**Calculated maximum gap near the Fermi level and maximum shift of a host atom for copper interstitials**

What follows is a table of 12 copper interstitials. For each, the maximum gap near the Fermi level and maximum shift of a host atom come from calculations with r2SCAN, carried out in VASP 6.6.1.

| crystal | crystal structure | defect | max. gap near the Fermi level (eV) | max. shift of a host atom (Å) |
|---|---|---|---|---|
| MgZn2S3 | I-4m2 | Cu interstitial, cell of 31 atoms | 2.456 | 0.093 |
| NaYS2 | R-3m | Cu interstitial, cell of 29 atoms | 2.250 | 0.336 |
| MgO | wurtzite | Cu interstitial, cell of 37 atoms | 2.044 | 0.152 |
| AgReO4 | I4_1/a | Cu interstitial, cell of 25 atoms | 1.515 | 0.480 |
| B4AsP3 | Amm2 | Cu interstitial, cell of 33 atoms | 1.260 | 0.108 |
| ThSO | P4/nmm | Cu interstitial, cell of 25 atoms | 1.184 | 0.054 |
| Ga2BiSe4 | P4/nnc | Cu interstitial, cell of 29 atoms | 1.169 | 0.145 |
| CdTe | wurtzite | Cu interstitial, cell of 37 atoms | 1.045 | 0.101 |
| AgBr | rock salt | Cu interstitial, cell of 33 atoms | 1.006 | 0.210 |
| NaTlO2 | R-3m | Cu interstitial, cell of 29 atoms | 0.484 | 0.689 |
| GaInCu2O4 | P-3m1 | Cu interstitial, cell of 33 atoms | 0.467 | 0.354 |
| Si3Ge | P-4m2 | Cu interstitial, cell of 33 atoms | 0.338 | 0.048 |

The largest maximum shift of a host atom belongs to the Cu interstitial in NaTlO2 (0.689 Å), while the Cu interstitial in Si3Ge has the smallest (0.048 Å). Among these crystals, no consistent link between the maximum gap near the Fermi level and the maximum shift of a host atom stands out. If we separate the 5 crystals that contain oxygen from the rest, the mean maximum shift of a host atom comes to 0.346 Å for that group and 0.149 Å for the others.